**Computed volume per atom, density and formation energy of crystals of space group Imm2**

This table collects calculated volume per atom, density and formation energy for 15 crystals of space group Imm2. The method throughout is PBEsol, and the program is VASP 6.6.1. The mean atomic mass needs no calculation of this kind, since it is fixed by the formula of each crystal.

```json
[
  {"crystal": "GaInTlSb3", "volume per atom (Å³)": 33.189, "mean atomic mass (u)": 125.7, "density (g/cm³)": 6.289, "formation energy (eV/atom)": 0.009},
  {"crystal": "Cd5Te4S", "volume per atom (Å³)": 32.095, "mean atomic mass (u)": 110.5, "density (g/cm³)": 5.715, "formation energy (eV/atom)": -0.410},
  {"crystal": "CdHg2Se2S", "volume per atom (Å³)": 27.550, "mean atomic mass (u)": 117.3, "density (g/cm³)": 7.068, "formation energy (eV/atom)": -0.319},
  {"crystal": "ZnTl3", "volume per atom (Å³)": 25.890, "mean atomic mass (u)": 169.6, "density (g/cm³)": 10.880, "formation energy (eV/atom)": 0.124},
  {"crystal": "Lu3PdPt2Bi3", "volume per atom (Å³)": 23.557, "mean atomic mass (u)": 183.2, "density (g/cm³)": 12.911, "formation energy (eV/atom)": -0.989},
  {"crystal": "Cu2SnS3", "volume per atom (Å³)": 19.558, "mean atomic mass (u)": 57.0, "density (g/cm³)": 4.839, "formation energy (eV/atom)": -0.368},
  {"crystal": "Zr2HfTaMo2", "volume per atom (Å³)": 18.990, "mean atomic mass (u)": 122.3, "density (g/cm³)": 10.694, "formation energy (eV/atom)": 0.145},
  {"crystal": "Ti3TaAl8", "volume per atom (Å³)": 15.615, "mean atomic mass (u)": 45.0, "density (g/cm³)": 4.789, "formation energy (eV/atom)": -0.389},
  {"crystal": "BaSrPb2O6", "volume per atom (Å³)": 15.337, "mean atomic mass (u)": 73.5, "density (g/cm³)": 7.962, "formation energy (eV/atom)": -1.802},
  {"crystal": "CrW2MoO12", "volume per atom (Å³)": 13.634, "mean atomic mass (u)": 44.2, "density (g/cm³)": 5.386, "formation energy (eV/atom)": -1.940},
  {"crystal": "Zn4SnO5", "volume per atom (Å³)": 12.973, "mean atomic mass (u)": 46.0, "density (g/cm³)": 5.891, "formation energy (eV/atom)": -1.348},
  {"crystal": "Al3CoCu3", "volume per atom (Å³)": 12.422, "mean atomic mass (u)": 47.2, "density (g/cm³)": 6.312, "formation energy (eV/atom)": -0.212},
  {"crystal": "NiCuRh", "volume per atom (Å³)": 11.923, "mean atomic mass (u)": 75.0, "density (g/cm³)": 10.452, "formation energy (eV/atom)": 0.092},
  {"crystal": "Zn2NiO3", "volume per atom (Å³)": 11.557, "mean atomic mass (u)": 39.6, "density (g/cm³)": 5.686, "formation energy (eV/atom)": -1.090},
  {"crystal": "LiAuB2C2", "volume per atom (Å³)": 9.479, "mean atomic mass (u)": 41.6, "density (g/cm³)": 7.286, "formation energy (eV/atom)": 0.094}
]
```

The highest density in the table belongs to Lu3PdPt2Bi3 (12.911 g/cm³). The lowest density belongs to Ti3TaAl8 (4.789 g/cm³). Broadly, the mean atomic mass follows the density: a higher density mostly goes with a higher mean atomic mass.

LiAuB2C2 and Cd5Te4S show an exception. The density is higher for LiAuB2C2 (7.286 g/cm³, against 5.715 g/cm³ for Cd5Te4S), yet the mean atomic mass of LiAuB2C2 is lower: 41.6 u against 110.5 u. Although the atoms of Cd5Te4S are heavier than those of LiAuB2C2, Cd5Te4S has the lower density. This is because its volume per atom is larger, 32.095 Å³ compared with 9.479 Å³, which more than makes up for the heavier atoms.